# Calculated densities of crystals of space group R-3m

Calculations with PBEsol in VASP 6.6.1 gave the densities listed here for 7 crystals of space group R-3m. Mean atomic masses come from the formulas, not from the calculations.

```
crystal     density (g/cm³)  mean atomic mass (u)
Ti3Ni3O8              5.169                  32.0
Eu2Al3In              6.241                  83.3
HfTiSe4               7.538                  90.4
ZnFe2Co4Si            8.446                  55.1
Mn3Fe2Co3             8.687                  56.7
Ca3CdPt3Pb            9.223                 128.1
Co3Pb2               12.175                 118.2
```

Of all entries, Co3Pb2 has the highest density (12.175 g/cm³) and Ti3Ni3O8 the lowest (5.169 g/cm³). Across the table, the density tends to be higher in crystals whose mean atomic mass is higher. Compare Eu2Al3In and ZnFe2Co4Si: the mean atomic mass is 83.3 u for Eu2Al3In and 55.1 u for ZnFe2Co4Si, while the density is 6.241 g/cm³ and 8.446 g/cm³. So the crystal with the higher mean atomic mass here has the lower density. Eu2Al3In has the heavier atoms yet is the less dense of the two. Its atoms take up more room, with a volume per atom of 22.16 Å³ against 10.84 Å³ for ZnFe2Co4Si. Since density is mean atomic mass divided by volume per atom, this larger volume accounts for the lower density. Splitting the table gives a mean density of 9.769 g/cm³ for the 3 crystals that contain cobalt and 7.043 g/cm³ for all others.